### Computed minimum direct gap, formation energy and density: crystals of space group Amm2

For this exercise we took 12 crystals of space group Amm2 and calculated their minimum direct gap, formation energy and density with PBE, using VASP 6.6.1. The results are in the table. We did not calculate the mean atomic mass. It came straight from the formula of each crystal.

| crystal | minimum direct gap (eV) | formation energy (eV/atom) | mean atomic mass (u) | density (g/cm³) |
|---|---|---|---|---|
| AlIn3As3P | 0.184 | −0.293 | 78.40 | 4.791 |
| Zr2Pb2Se5S | 0.260 | −0.909 | 102.38 | 5.337 |
| NaLaTi2S6 | 0.705 | −1.368 | 45.00 | 3.402 |
| VPb2SbO6 | 1.587 | −1.632 | 68.31 | 5.945 |
| TaNbV2O10 | 1.629 | −2.478 | 38.27 | 3.990 |
| CaTi2SnO6 | 1.799 | −2.752 | 35.05 | 4.378 |
| MgCdSn2S4 | 1.870 | −0.604 | 62.80 | 3.561 |
| KTaO3 | 2.830 | −2.675 | 53.61 | 6.795 |
| La3AlO6 | 3.093 | −3.265 | 53.97 | 6.005 |
| Sr2NbInO6 | 3.128 | −2.555 | 47.90 | 5.517 |
| SrZr2SnO6 | 3.426 | −2.867 | 48.48 | 5.437 |
| La3ScO6 | 3.811 | −3.452 | 55.77 | 5.820 |

Looking down the formation energy column, we found the largest value for AlIn3As3P (−0.293 eV/atom) and the smallest for La3ScO6 (−3.452 eV/atom). The minimum direct gap and the formation energy tended to move in opposite directions. Crystals whose minimum direct gap was larger mostly had a formation energy that was lower. Not all crystals followed this. Compared with VPb2SbO6, MgCdSn2S4 had a larger minimum direct gap, 1.870 eV against 1.587 eV, and still a higher formation energy, −0.604 eV/atom against −1.632 eV/atom. It was also useful to average by group. For the 8 crystals that contain oxygen, the mean formation energy came to −2.709 eV/atom, compared with −0.793 eV/atom for the remaining crystals.

Volumes from PBE are usually a bit too large, which means the densities are usually a bit too low.